Below are 11 point defects in crystals that contain selenium with their maximum gap near the Fermi level, distance to the site's neighbours and change in volume per atom. All values were calculated in the unnamed code at the r2SCAN level.

```
crystal	crystal structure	defect	max. gap near the Fermi level (eV)	mean distance to neighbours (Å)	change in volume (%)
Sc2GeTe2Se2	Imm2	25% As	0.3	2.7061	0.41
InCuSe2	I-42d	10% As	0.4	2.6350	-0.02
CdSe	wurtzite	Cr-doped, cell of 36 atoms	0.5	2.5406	-0.83
ScZrAgSe4	Imma	N-doped, cell of 56 atoms	0.6	2.1385	-1.95
Sc2Ge2Te4Se	Cm	Zn-doped, cell of 36 atoms	0.8	2.9647	0.32
Cd3SeS2	P3m1	8.33% Ga	0.9	2.4185	-0.58
Bi2SeO2	I4/mmm	10% In	1.1	2.2695	-1.20
Mo3Se4	R-3	6.25% Te	1.2	2.7395	1.75
AlCuSe2	I-42d	Cd-doped, cell of 40 atoms	1.3	2.6598	2.81
Zn2CdSe3	P6_3mc	Mg-doped, cell of 36 atoms	1.4	2.5751	0.83
MgSe	wurtzite	6.25% S	3.4	2.4751	-0.92
```

In crystals whose distance to the site's neighbours is larger, the change in volume per atom is mostly larger. Zn-doped Sc2Ge2Te4Se goes against this: its distance to the site's neighbours is larger than that of Cd-doped AlCuSe2 (2.9647 Å against 2.6598 Å), yet its change in volume per atom of 0.32 % is smaller than the 2.81 % of Cd-doped AlCuSe2. For InCuSe2 with 10% As and Cd-doped AlCuSe2 the distance to the site's neighbours is almost equal (2.6350 Å, 2.6598 Å), while the change in volume per atom is -0.02 % for the first and 2.81 % for the second. Zn-doped Sc2Ge2Te4Se has the largest distance to the site's neighbours, at 2.9647 Å. N-doped ScZrAgSe4 has the smallest, at 2.1385 Å.